In this section we look at 10 crystals of space group R3m, whose net spin moments per atom were calculated with vdW-DF-C09 in SIESTA and are given in the table below. The crystal structures used here had been relaxed beforehand with PBEsol. Only the mean atomic mass stands apart from the calculated values, because it is determined by the formula.

| crystal | net moment per atom (μB) | mean atomic mass (u) |
|---|---|---|
| Co2NiAg | 0.9 | 71.1 |
| TiTaCo8Cu2 | 0.5 | 68.9 |
| HfVSiC | 0.1 | 67.4 |
| BiFeO3 | 0.6 | 62.6 |
| ZrVSiC | 0.1 | 45.6 |
| FeSbO3 | 0.7 | 45.1 |
| MgCdCu2O4 | 0.0 | 41.0 |
| FeRuAs2O6 | 0.5 | 40.3 |
| MgCdCo2O4 | 0.7 | 39.8 |
| ScFeO3 | 0.5 | 29.8 |

The net spin moment per atom does not appear to follow the mean atomic mass in any clear way across this table. Of the crystals in the table, Co2NiAg has the largest net spin moment per atom, 0.9 μB, and MgCdCu2O4 the smallest, 0.0 μB. Compare MgCdCu2O4 with FeRuAs2O6: their mean atomic mass is almost the same, 41.0 u against 40.3 u, while their net spin moment per atom stands well apart, 0.0 μB against 0.5 μB.